The table lists the maximum shift of a host atom, gap between filled and empty levels and defect formation energy of 7 point defects in crystals that contain nitrogen. All values were calculated with LDA in CP2K 2026.2.

| crystal | crystal structure | defect | max. shift of a host atom (Å) | gap between filled and empty levels (eV) | defect formation energy (eV) |
|---|---|---|---|---|---|
| CaCN2 | R-3m | Cu interstitial, cell of 33 atoms | 0.154 | 0.00 | 3.469 |
| Al2Ga3InP3N3 | P31m | Ga-on-Al antisite, cell of 36 atoms | 0.053 | 0.00 | 1.403 |
| Si2GeN4 | Cc | H interstitial, cell of 29 atoms | 0.129 | 0.00 | 2.339 |
| InAlN2 | Pmn2_1 | In interstitial, cell of 33 atoms | 1.325 | 0.00 | 7.681 |
| Ti2BrN2Cl | R3m | N-on-Cl antisite, cell of 24 atoms | 0.224 | 0.05 | 5.168 |
| Sc3AlInN5 | R3m | Al-on-Sc antisite (site 3 of 3), cell of 30 atoms | 0.107 | 1.06 | 2.214 |
| Sc3AlN4 | P-43m | Al-on-Sc antisite, cell of 32 atoms | 0.137 | 2.47 | 0.792 |

There is a trend. A higher defect formation energy tends to go with a larger maximum shift of a host atom. Not every pair follows the trend. Take the Al-on-Sc antisite in Sc3AlInN5 and the Al-on-Sc antisite in Sc3AlN4, with a defect formation energy of 2.214 eV and 0.792 eV. The maximum shift of a host atom values are 0.107 Å and 0.137 Å. So the maximum shift of a host atom of the Al-on-Sc antisite in Sc3AlInN5 is smaller, against the trend.

Each defect is neutral. Its energy assumes that atoms are exchanged with the pure elements.